## Summary: density of states near the Fermi level and degree of spin polarisation near the Fermi level of crystals that contain nickel

The table lists the density of states near the Fermi level and degree of spin polarisation near the Fermi level of 11 crystals that contain nickel, which I calculated with LAK in VASP. The calculations start from structures previously relaxed with PBEsol. Only the mean atomic mass is not a calculated quantity here, since it follows from the formula. Calculations of this kind leave open whether all of these crystals can be made. Some have only been proposed on paper.

| crystal | structure | DOS within 0.2 eV of the Fermi level (states/eV per atom) | degree of spin polarisation (%) | mean atomic mass (u) |
|---|---|---|---|---|
| CaCoNiAs2 | I-4m2 | 0.315 | 7 | 61.5 |
| MnFeNi3Pt3 | Pmm2 | 0.352 | 19 | 109.0 |
| NiCu2Pt | R3m | 0.517 | 42 | 95.2 |
| Fe2NiPt | I4/mmm | 0.531 | 54 | 91.4 |
| MnNi3Pt2 | P4/mmm | 0.601 | 50 | 103.5 |
| AlCoNiRh | I-4m2 | 0.636 | 60 | 61.9 |
| Ti2CoNiO6 | R3 | 0.688 | 100 | 30.9 |
| InCo3NiCu3 | P-6m2 | 0.704 | 64 | 67.6 |
| Co2NiRu | P4/mmm | 0.765 | 46 | 69.4 |
| Co2NiCu | P4/mmm | 0.789 | 72 | 60.0 |
| CoNi | CsCl type | 0.981 | 73 | 58.8 |

At the top of the range in degree of spin polarisation near the Fermi level is Ti2CoNiO6 with 100 %, at the bottom CaCoNiAs2 with 7 %. Most crystals with a higher density of states near the Fermi level also have a higher degree of spin polarisation near the Fermi level. One exception is Co2NiRu: its density of states near the Fermi level is higher than that of AlCoNiRh (0.765 states/eV per atom against 0.636 states/eV per atom), yet its degree of spin polarisation near the Fermi level is lower (46 % against 60 %).